Here 9 crystals of space group Pnma are set side by side by their minimum direct gap and effective hole mass. Every value was computed with LDA using VASP. Before these calculations, the crystal structures had been relaxed with a different method, r2SCAN+D3(BJ).

```
crystal,minimum direct gap (eV),hole mass (mₑ)
CO2,6.5,3.622
CS2,2.9,1.562
H9C14I,2.5,3.448
Se2C,2.2,1.103
BiIO,2.0,0.743
BiSCl,1.8,0.778
BiSI,1.7,1.327
BiSeI,1.4,0.912
Te2C,1.0,0.596
```

The effective hole mass spans a range from 0.596 mₑ for Te2C up to 3.622 mₑ for CO2. There is a general trend linking the two properties. Crystals whose minimum direct gap is larger mostly have an effective hole mass that is larger too. The comparison between BiIO and BiSI breaks the pattern. The minimum direct gap is 2.0 eV for BiIO and 1.7 eV for BiSI, but the effective hole mass of BiIO, 0.743 mₑ, is smaller than the 1.327 mₑ found for BiSI. Taken as a group, the 5 crystals that contain carbon reach an average effective hole mass of 2.066 mₑ, whereas the rest average 0.940 mₑ.